# Formation energy, density and volume per atom of crystals that contain lead

Using SIESTA with RPBE, we calculated the formation energy, density and volume per atom of 7 crystals that contain lead. The table summarises these values. The mean atomic mass follows from the formula and does not depend on the calculations.

| crystal | structure | mean atomic mass (u) | formation energy (eV/atom) | density (g/cm³) | volume per atom (Å³) |
|---|---|---|---|---|---|
| AuPb2 | I4/mcm | 203.8 | -0.062 | 12.2 | 27.8 |
| ZrRuPb2O6 | P4mm | 70.3 | -1.701 | 8.3 | 14.0 |
| ZrSnPb2O6 | P4mm | 72.0 | -1.889 | 7.9 | 15.1 |
| Ni3SnPbS2 | R-3m | 80.9 | -0.255 | 7.2 | 18.6 |
| BaTi2PbO6 | P4/mmm | 53.6 | -2.641 | 6.8 | 13.1 |
| GeSn6Pb9 | R3m | 165.6 | 0.158 | 6.5 | 42.0 |
| TiPbSO2 | P4/mmm | 63.8 | -1.678 | 6.5 | 16.2 |

Crystals with a higher formation energy mostly have a larger volume per atom as well, although this is a tendency rather than a strict rule. Not every pair follows this. Although ZrRuPb2O6 has a higher formation energy than ZrSnPb2O6 (-1.701 eV/atom against -1.889 eV/atom), its volume per atom is smaller (14.0 Å³ against 15.1 Å³).